### Density, volume per atom and formation energy of crystals that contain oxygen

For 7 crystals that contain oxygen we calculated the density, volume per atom and formation energy with SevenNet-l3i5+D3(BJ), using SevenNet, and the results are collected in the following table. Unlike the other columns, the mean atomic mass is not calculated here but taken from the formula.

| crystal | structure | density (g/cm³) | mean atomic mass (u) | volume per atom (Å³) | formation energy (eV/atom) |
|---|---|---|---|---|---|
| AlBiO3 | R3c | 8.564 | 56.8 | 11.01 | -2.2029 |
| ZnSnO3 | R-3 | 6.602 | 46.4 | 11.67 | -1.5936 |
| AlBiO4 | P3_221 | 5.674 | 50.0 | 14.63 | -1.5027 |
| CdCO3 | R-3c | 4.862 | 34.5 | 11.78 | -1.3936 |
| HfPbO3 | P4mm | 10.099 | 86.7 | 14.26 | -2.6305 |
| Nb2O5 | I4/mmm | 3.233 | 38.0 | 19.50 | -2.3388 |
| Ba2LaTaO6 | C2/m | 7.044 | 69.1 | 16.28 | -3.1785 |

Crystals with a higher formation energy mostly have a lower mean atomic mass. AlBiO4 and Nb2O5 go against this. Although AlBiO4 has the higher formation energy of the two, -1.5027 eV/atom against -2.3388 eV/atom, its mean atomic mass is higher, 50.0 u against 38.0 u. The highest formation energy belongs to CdCO3 (-1.3936 eV/atom). The lowest formation energy belongs to Ba2LaTaO6 (-3.1785 eV/atom).